For 14 crystals of 5 elements, the table reports the mean nearest-neighbour distance and Debye temperature. These are calculated values: SevenNet 0.13.0 was used with SevenNet-l3i5 throughout.

| crystal | structure | mean nearest-neighbour distance (Å) | elastic Debye temperature (K) |
|---|---|---|---|
| Cr2FeCoMo2B4 | P2/m | 2.0791 | 610.67 |
| ScInSiGeO7 | C2 | 1.7737 | 497.06 |
| TiV3Co3PdSi4 | Pm | 2.3662 | 444.75 |
| SrAlGaGe2O8 | P3 | 1.8193 | 382.17 |
| V4Co2Ni2Si3Ge | Fmm2 | 2.3337 | 378.37 |
| BaSr2CdFe2O6 | Cm | 2.1962 | 363.24 |
| Ba2SrCdFe2O6 | C2/m | 2.2240 | 363.06 |
| TaWMo2As2P2 | Pm | 2.4747 | 344.98 |
| Al12Ni2Rh6Ir3Ru | Fmm2 | 2.5706 | 341.46 |
| V4Co2Ni2SiGe3 | Fmm2 | 2.3608 | 320.74 |
| Al2GaIn5As2P6 | Cm | 2.4891 | 318.45 |
| Ni6IrRuSi6Ge2 | R3 | 2.3489 | 295.16 |
| ZnAg2GeSe2S2 | Fmm2 | 2.4007 | 198.47 |
| AlGa3TeSeS2 | P1 | 2.3923 | 196.00 |

The Debye temperature ranges from 196.00 K for AlGa3TeSeS2 to 610.67 K for Cr2FeCoMo2B4. In most cases, a crystal whose mean nearest-neighbour distance is larger has a Debye temperature that is lower, although there are exceptions. TiV3Co3PdSi4 and Ba2SrCdFe2O6 go against this tendency. The mean nearest-neighbour distance of TiV3Co3PdSi4 (2.3662 Å) is larger than that of Ba2SrCdFe2O6 (2.2240 Å), yet its Debye temperature (444.75 K) is higher than the Debye temperature of Ba2SrCdFe2O6 (363.06 K). Although TiV3Co3PdSi4 and AlGa3TeSeS2 are almost equal in mean nearest-neighbour distance (2.3662 Å against 2.3923 Å), the Debye temperature of TiV3Co3PdSi4 is 444.75 K and that of AlGa3TeSeS2 is 196.00 K.